In this exercise we look at 9 films with (11-20) faces. For each one, the minimum direct gap and ionisation energy were calculated with optB88-vdW, using CP2K 2026.2. A relaxation with r2SCAN provided the crystal structures for these calculations.

```
crystal           crystal structure   film  minimum direct gap (eV)  ionisation energy (eV)
InBP2(11-20)                    R3m  5.4 Å                      0.4                    4.43
Sr2Au2AsP(11-20)              P-6m2  8.8 Å                      0.4                    3.95
Al2GaAsP2(11-20)               P3m1  5.9 Å                      0.6                    5.66
Cs2O(11-20)                    R-3m  8.2 Å                      0.8                    2.40
Sc3AlN4(11-20)                 R-3m  6.2 Å                      1.5                    4.04
Al4PN3(11-20)                  P3m1  6.5 Å                      1.6                    5.14
Al3In2P5(11-20)                 R3m  8.0 Å                      1.7                    5.75
NaSbO3(11-20)                   R-3  8.0 Å                      1.9                    7.16
ZnHgSeS(11-20)                 P3m1  4.1 Å                      2.0                    6.17
```

There is a clear tendency here: where the minimum direct gap is larger, the ionisation energy is usually higher too. Compare Cs2O(11-20) and InBP2(11-20). Cs2O(11-20) has the larger minimum direct gap, 0.8 eV against 0.4 eV. But its ionisation energy, 2.40 eV, is lower than the 4.43 eV of InBP2(11-20). If we pick out the 5 crystals that contain phosphorus, their mean minimum direct gap is 0.9 eV, compared with 1.6 eV for the remaining ones.